We have now completed PW91 calculations in VASP 6.6.1 for 9 crystals that contain nickel, and the table below gives the resulting degree of spin polarisation near the Fermi level, Fermi velocity and maximum atomic spin moment for each of them. Before these calculations, the crystal structures had been relaxed with PBE.

| crystal | structure | degree of spin polarisation (%) | mean Fermi velocity (×10⁵ m/s) | max. spin moment of an atom (μB) |
|---|---|---|---|---|
| ZnFeNiAu | Pmm2 | 59.84 | 2.597 | 2.7 |
| NiCuAuPt | Pmm2 | 53.51 | 2.602 | 0.5 |
| Fe2CoNi | P2/m | 66.61 | 2.615 | 2.6 |
| FeNi | C2/m | 63.85 | 2.645 | 2.6 |
| ZnFeNiAg | Pmm2 | 52.67 | 2.921 | 2.7 |
| ZnCdFeNi | Pmm2 | 49.37 | 3.285 | 2.6 |
| FeNi | R-3m | 57.61 | 3.399 | 2.5 |
| Fe2Ni | I4/mmm | 33.60 | 3.491 | 2.5 |
| MgZnFeNi | Pmm2 | 39.55 | 3.499 | 2.5 |

- Looking across the table, the degree of spin polarisation near the Fermi level and the Fermi velocity mostly move in opposite directions, so that a higher degree of spin polarisation near the Fermi level usually comes with a lower Fermi velocity.
- Against this trend, Fe2CoNi combines a higher degree of spin polarisation near the Fermi level than ZnFeNiAu (66.61 % versus 59.84 %) with a Fermi velocity that is higher (2.615 ×10⁵ m/s versus 2.597 ×10⁵ m/s).
- A further exception appears in the comparison of FeNi (C2/m) with NiCuAuPt, where the higher degree of spin polarisation near the Fermi level belongs to FeNi (C2/m) (63.85 % as opposed to 53.51 %) even though the Fermi velocity of FeNi (C2/m), 2.645 ×10⁵ m/s, is higher than that of NiCuAuPt, 2.602 ×10⁵ m/s.
- Among these crystals, MgZnFeNi has the highest Fermi velocity, at 3.499 ×10⁵ m/s, while ZnFeNiAu has the lowest, at 2.597 ×10⁵ m/s.